For 6 crystals that contain vanadium, density, density of states near the Fermi level and volume per atom were calculated with revTPSS, using VASP 6.6.1. The table gives the results. Unlike the other columns, the mean atomic mass needs no calculation. The formula fixes it.

```
crystal,density (g/cm³),mean atomic mass (u),DOS within 0.2 eV of the Fermi level (states/eV per atom),volume per atom (Å³)
VPb2 (P6_222),11.60,155,0.684,22.213
VGa2 (P6_222),7.27,63,0.842,14.490
Nb2VC3 (P-3m1),7.16,45,0.424,10.544
Ta2VC3 (I4/mmm),11.87,75,0.391,10.469
ZrTiVN3 (P3m1),6.39,39,0.522,10.058
Ti2VC3 (P-3m1),5.24,30,0.335,9.642
```

- 22.213 Å³ for VPb2 is the largest volume per atom listed. The smallest is 9.642 Å³, for Ti2VC3.
- Mean atomic mass and volume per atom tend to rise together. A higher mean atomic mass usually comes with a larger volume per atom.
- The tendency does not always hold. For Ta2VC3, the mean atomic mass is higher than for VGa2 (75 u against 63 u), and still its volume per atom is smaller (10.469 Å³ against 14.490 Å³).